Calculated outward shift of the neighbours, maximum shift of a host atom and defect formation energy of point defects in crystals that contain arsenic

The table lists outward shift of the neighbours, maximum shift of a host atom and defect formation energy for 15 point defects in crystals that contain arsenic, all calculated with SevenNet-0+D3(BJ) in SevenNet.

| crystal | crystal structure | defect | mean outward shift of neighbours (Å) | max. shift of a host atom (Å) | defect formation energy (eV) |
|---|---|---|---|---|---|
| AlInAsP | R3m | As vacancy (next to 3 Al and 1 In), cell of 31 atoms | -0.356 | 1.300 | 2.922 |
| Al2SbAs | R3m | As-on-Sb antisite, cell of 28 atoms | -0.158 | 0.174 | -0.749 |
| GaInAsP | R3m | In-on-As antisite, cell of 28 atoms | 0.118 | 0.151 | 1.546 |
| In3SbAs2 | Cm | As-on-Sb antisite (site 2 of 2), cell of 24 atoms | -0.120 | 0.171 | -0.282 |
| AlGaAsP | R3m | As-on-Al antisite, cell of 28 atoms | 0.042 | 0.108 | 1.459 |
| GaAs | zinc blende | Ga-on-As antisite, cell of 54 atoms | 0.011 | 0.011 | 1.919 |
| GaInAs2 | R3m | In-on-Ga antisite, cell of 28 atoms | 0.137 | 0.138 | 0.207 |
| Ga5InAs6 | Cm | Ga vacancy (site 4 of 5), cell of 23 atoms | -0.295 | 0.360 | 1.994 |
| AlAs | zinc blende | As vacancy, cell of 31 atoms | -0.493 | 0.493 | 3.249 |
| AlGa5As4P2 | Pm | As vacancy (site 2 of 4), cell of 23 atoms | -0.353 | 0.577 | 2.698 |
| AlGa2InAsP3 | Pm | As vacancy, cell of 31 atoms | -0.378 | 0.979 | 2.165 |
| AlGaIn2AsP3 | Amm2 | Al-on-In antisite, cell of 32 atoms | -0.145 | 0.153 | -0.761 |
| Al5SbAs3P | Cm | Al vacancy (next to 2 As and 2 Sb), cell of 29 atoms | -0.315 | 0.421 | 1.452 |
| InAs | zinc blende | As-on-In antisite, cell of 32 atoms | -0.113 | 0.113 | 1.359 |
| Ga5Sb2As3 | R3m | Ga vacancy (site 5 of 5), cell of 29 atoms | -0.347 | 0.358 | 0.956 |

The As vacancy in AlInAsP shows the largest maximum shift of a host atom here (1.300 Å), the Ga-on-As antisite in GaAs the smallest (0.011 Å). On the whole, the crystals with a larger maximum shift of a host atom are those with a smaller outward shift of the neighbours, with some exceptions. Compare the In-on-Ga antisite in GaInAs2 with the Ga-on-As antisite in GaAs: the In-on-Ga antisite in GaInAs2 has the larger maximum shift of a host atom, 0.138 Å against 0.011 Å, and still its outward shift of the neighbours (0.137 Å) is larger than that of the Ga-on-As antisite in GaAs (0.011 Å). The In-on-As antisite in GaInAsP and the Al-on-In antisite in AlGaIn2AsP3 have nearly the same maximum shift of a host atom, 0.151 Å and 0.153 Å, yet clearly different values of outward shift of the neighbours: 0.118 Å and -0.145 Å. For these energies, the defects are neutral and the pure elements serve as the source and sink of atoms.